This brief covers 10 crystals that contain tin. Their band gaps were calculated with HSEsol, run in VASP. The crystal structures had been relaxed beforehand with rVV10. The mean atomic mass is fixed by the formula and does not depend on the calculations.

```
crystal           band gap (eV)  mean atomic mass (u)
Sn2S3 (Pnma)               1.07                    67
GeSn3O4 (I4mm)             1.14                    62
PtSn3Te8 (P-3m1)           0.00                   131
Ge3SnO4 (I4mm)             1.66                    50
Sn4Te3Se4S (Pm)            0.00                   100
PtSn3S8 (P-3m1)            1.32                    67
Mo3SnTe8 (Pmm2)            0.00                   119
SnSb2Te4 (R-3m)            0.31                   125
GeSnO2 (P4mm)              1.51                    56
SnO (P4/nmm)               0.84                    67
```

Splitting the table, the 4 crystals that contain tellurium give a mean band gap of 0.08 eV, and the rest give 1.26 eV. On the whole, the mean atomic mass falls as the band gap rises. For SnSb2Te4 and Sn4Te3Se4S the order is different: SnSb2Te4 has the larger band gap (0.31 eV versus 0.00 eV), while its mean atomic mass (125 u) is higher than that of Sn4Te3Se4S (100 u).